# Crystals of space group P-3m1: transverse speed of sound, Young's modulus, longitudinal speed of sound and elastic constant C11

Below, 20 crystals of space group P-3m1 are listed together with their transverse speed of sound, Young's modulus, longitudinal speed of sound and elastic constant C11. All values were computed in MACE with MACE-MPA-0.

| crystal | transverse speed of sound (km/s) | Young's modulus (GPa) | longitudinal speed of sound (km/s) | C11 (GPa) |
|---|---|---|---|---|
| Zr4Nb2CN5 | 4.575 | 394.95 | 8.17 | 509 |
| CrMo3C2N2 | 4.378 | 424.89 | 8.45 | 598 |
| ReW2O9 | 4.030 | 281.99 | 7.18 | 346 |
| Ti2MoN3 | 3.957 | 273.20 | 7.70 | 415 |
| AlIn2N3 | 3.757 | 260.52 | 6.79 | 333 |
| Zr2NbO6 | 3.749 | 232.76 | 7.69 | 362 |
| Ba3ZrSn2O9 | 3.543 | 205.88 | 6.12 | 244 |
| Hf3CN2 | 3.494 | 409.26 | 6.05 | 497 |
| SrCaO2 | 3.386 | 122.54 | 6.15 | 176 |
| NiRh2 | 3.308 | 311.38 | 6.10 | 434 |
| Hf2NbO6 | 3.293 | 269.96 | 6.60 | 414 |
| ScGaCu2O4 | 2.984 | 122.33 | 6.12 | 185 |
| CoCu5 | 2.428 | 138.52 | 4.84 | 237 |
| Li6I3N | 2.197 | 42.49 | 3.75 | 47 |
| CoNiSn2 | 2.183 | 108.33 | 4.43 | 156 |
| Sn3Te2S | 1.845 | 52.30 | 3.42 | 69 |
| ZnNiBi2 | 1.666 | 72.59 | 3.15 | 96 |
| In3Te2S | 1.610 | 41.13 | 2.93 | 58 |
| SrAu2SnO4 | 1.518 | 48.62 | 3.24 | 68 |
| NiAuBi2 | 1.485 | 71.71 | 3.03 | 113 |

With 424.89 GPa, CrMo3C2N2 has the highest Young's modulus of all entries, whereas the Young's modulus of In3Te2S, 41.13 GPa, is the lowest. A higher Young's modulus is, for most entries, accompanied by a higher elastic constant C11. One exception concerns ReW2O9 and Hf2NbO6. The Young's modulus is higher for ReW2O9 (281.99 GPa) than for Hf2NbO6 (269.96 GPa), whereas the elastic constant C11 is lower for ReW2O9 (346 GPa) than for Hf2NbO6 (414 GPa). The 3 crystals that contain carbon have a mean Young's modulus of 409.70 GPa, compared with 156.25 GPa for the others.